# Table of band gap, effective electron mass and formation energy for crystals of space group P-1 that contain oxygen

This file holds band gap, effective electron mass and formation energy for 12 crystals of space group P-1 that contain oxygen. The values come from PBEsol calculations run in VASP. The mean atomic mass is given by the formula of each crystal. It is not a result of the calculations.

```
crystal        mean atomic mass (u)  band gap (eV)  electron mass (mₑ)  formation energy (eV/atom)
Ga8GeSnO16                    38.66          2.159                 0.3                      -1.920
NaLi3PbO4                     35.00          1.472                 0.4                      -1.593
CsKTl2O2                     102.13          1.251                 0.4                      -0.995
Rb4SiO4                       48.22          2.721                 0.4                      -2.038
K4TeO5                        36.40          1.879                 0.5                      -1.533
Li4SnO4                       23.39          2.574                 0.5                      -1.898
Ca2MgBi2H4O10                 36.13          1.390                 0.5                      -1.632
La4ScIn3O12                   56.85          3.446                 0.5                      -2.874
ZrSi2GeO8                     29.00          2.530                 0.5                      -2.622
Ba3Sn2B6O16                   35.94          2.897                 0.7                      -2.496
Zr7P4O8                       46.87          0.458                 1.1                      -2.403
ZrHf3O8                       62.89          3.810                 1.4                      -3.658
```

Crystals with a larger band gap mostly have a lower formation energy. There are exceptions. Compare K4TeO5 and Zr7P4O8. K4TeO5 has the larger band gap, 1.879 eV against 0.458 eV. But its formation energy is higher, -1.533 eV/atom against -2.403 eV/atom. The largest band gap belongs to ZrHf3O8 (3.810 eV). The smallest band gap belongs to Zr7P4O8 (0.458 eV).